Computed minimum direct gap and mean nearest-neighbour distance for a set of sheets that contain gallium

We report the minimum direct gap and mean nearest-neighbour distance of 11 sheets that contain gallium. Every value results from a calculation with PBE+D3(BJ) in Quantum ESPRESSO.

```
crystal                      form  minimum direct gap (eV)  mean nearest-neighbour distance (Å)
Ga4N3Cl3             single layer                      2.2                                1.970
GaSe                 single layer                      2.1                                2.462
GaIn3S4              single layer                      2.0                                2.460
GaInO2               single layer                      1.5                                2.039
GaInS2     turned 180°, S over In                      1.5                                2.445
Ga2SeS                   4 layers                      1.5                                2.408
Ga2TeSe              single layer                      1.2                                2.513
GaInSeS       parallel, Se over S                      1.2                                2.513
GaInSe2      parallel, Se over Ga                      1.1                                2.574
GaSbTeSe2            single layer                      0.8                                2.763
GaTlSeS              single layer                      0.4                                2.543
```

Of all entries, GaSbTeSe2 shows the largest mean nearest-neighbour distance, at 2.763 Å, while Ga4N3Cl3 shows the smallest mean nearest-neighbour distance, at 1.970 Å. A larger mean nearest-neighbour distance mostly goes with a smaller minimum direct gap in this set. The trend does not hold for GaSe and GaInO2. Although the mean nearest-neighbour distance of GaSe is larger (2.462 Å against 2.039 Å), its minimum direct gap is larger (2.1 eV against 1.5 eV). GaInSeS and GaTlSeS have nearly the same mean nearest-neighbour distance (2.513 Å and 2.543 Å) but clearly different minimum direct gap (1.2 eV and 0.4 eV).